Calculated maximum gap near the Fermi level and change in volume per atom of point defects in crystals that contain indium

Using VASP with PBE, we computed the maximum gap near the Fermi level and change in volume per atom of 17 point defects in crystals that contain indium, and the table reports the results.

| crystal | crystal structure | defect | max. gap near the Fermi level (eV) | change in volume (%) |
|---|---|---|---|---|
| AlGaInN3 | Cm | 8.33% S, +1.5% biaxial strain in the (11-20) plane | 0.351 | 3.462 |
| InHO2 | Pmn2_1 | Zr-doped, cell of 32 atoms | 1.984 | 2.392 |
| Al2GaInN4 | P-42m | Pb-doped, cell of 32 atoms | 1.385 | 1.757 |
| ScAl2InN4 | I-4 | Pb-doped, cell of 32 atoms | 1.399 | 1.579 |
| InP | zinc blende | S-doped, cell of 32 atoms | 0.329 | 1.244 |
| Al2GaInP4 | Pm | Pb-doped, cell of 32 atoms | 0.693 | 1.176 |
| Al3InAs3P | R3m | Sb-doped, cell of 48 atoms | 0.885 | 1.066 |
| Sc2InN3 | C2/m | 8.33% C | 0.872 | 0.926 |
| Ga3InO6 | Cm | 16.7% Si | 1.574 | 0.797 |
| Al3InN4 | Pm | Sn-doped, cell of 32 atoms | 1.886 | 0.677 |
| Al5In2P7 | R3m | Ge-doped, cell of 42 atoms | 0.770 | 0.440 |
| InCu7O4 | C2/m | Zn-doped, cell of 24 atoms | 0.455 | 0.233 |
| Ga2InAsP2 | I-4m2 | Ge-doped, cell of 30 atoms | 0.459 | 0.189 |
| Ga5InN6 | P3m1 | 6.67% Si | 0.234 | -0.288 |
| InGaZnO4 | R3m | 25% Si | 1.088 | -0.389 |
| In2S3 | R-3c | Mg-doped, cell of 30 atoms | 0.577 | -0.731 |
| Ga3InN4 | P-43m | Zn-doped, cell of 32 atoms | 0.940 | -1.798 |

The change in volume per atom does not follow the maximum gap near the Fermi level in any evident way here.